### Mean nearest-neighbour distance and density across crystals that contain tellurium

The table below lists the mean nearest-neighbour distance and density of 15 crystals that contain tellurium, calculated with PET-OMAD-S in UPET. Unlike the other columns, the mean atomic mass comes from the formula alone and not from the calculations. Calculations of this kind do not show whether all of these crystals can actually be made, and some of them exist only on paper.

```
crystal           mean nearest-neighbour distance (Å)  density (g/cm³)  mean atomic mass (u)
MoTeO6 (P4/mmm)                                 1.907             4.64                 39.94
Zn3TeS2 (P3m1)                                  2.364             4.88                 64.64
Sc2Ge2Te3S2 (Cm)                                2.640             5.04                 75.79
MgZnBeTe3 (P3m1)                                2.556             4.82                 80.25
FeTeSe (Pmn2_1)                                 2.407             7.96                 87.47
La2TeO2 (I4/mmm)                                2.609             6.84                 87.48
Be3Cd5Te8 (Cm)                                  2.579             5.73                100.62
Cd3Te2S (Cm)                                    2.641             5.61                104.08
GaAgTe2 (P-4m2)                                 2.680             5.97                108.20
Sn2TeSe (P4/mmm)                                3.064             6.39                111.00
Ag2Te (Cmce)                                    2.845             8.32                114.45
In2GeTe4 (I-4m2)                                2.873             6.54                116.10
ZnInBiTe (R3m)                                  2.743             6.50                129.19
BiSbTe2Se (Imm2)                                3.008             7.42                132.98
Hg4Te3Se (P-43m)                                2.735             7.91                158.02
```

Crystals with a higher mean atomic mass tend to have a higher density as well, though the trend is not strict. Compare Sn2TeSe with FeTeSe. The former has the higher mean atomic mass, 111.00 u against 87.47 u, but its density is lower, 6.39 g/cm³ against 7.96 g/cm³. The lower density of Sn2TeSe comes entirely from the space its atoms occupy. At 28.84 Å³ per atom, compared with 18.24 Å³ for FeTeSe, the larger volume more than offsets the heavier atoms. A near match in mean atomic mass (114.45 u for Ag2Te, 116.10 u for In2GeTe4) does not carry over to the density, which is 8.32 g/cm³ for Ag2Te and 6.54 g/cm³ for In2GeTe4.